# Surface energy and work function in a set of films that contain silver

The surface energy and work function shown for the following 9 films that contain silver were obtained by calculation, with PBE as the method and VASP as the code.

| crystal | crystal structure | film | surface energy (J/m²) | work function (eV) |
|---|---|---|---|---|
| BaAgRhAs2(100) | I-4m2 | 8.9 Å | 0.42 | 3.857 |
| ScAg2(001) | I4/mmm | 17.9 Å | 1.27 | 4.401 |
| NaYInAg(110) | P4mm | 5.1 Å | 0.55 | 3.113 |
| MgNi2AgGe2(100) | Pmn2_1 | 8.1 Å | 1.06 | 4.394 |
| NiCu4Ag(010) | Cm | 3.7 Å | 1.36 | 4.663 |
| CdAg2(001) | Immm | 18.0 Å | 0.83 | 4.045 |
| Ag3Sn(100) | Pmmn | 4.9 Å | 0.59 | 4.327 |
| TiAlAgRu(110) | F-43m | 8.9 Å | 1.48 | 4.435 |
| MgTiTlAg(110) | F-43m | 7.2 Å | 0.81 | 4.109 |

As a rule, the work function is larger where the surface energy is higher, though the trend is not strict. Compare CdAg2(001) with Ag3Sn(100): the surface energy is 0.83 J/m² for CdAg2(001) and 0.59 J/m² for Ag3Sn(100), so CdAg2(001) has the higher surface energy. Its work function, however, is smaller, 4.045 eV against 4.327 eV.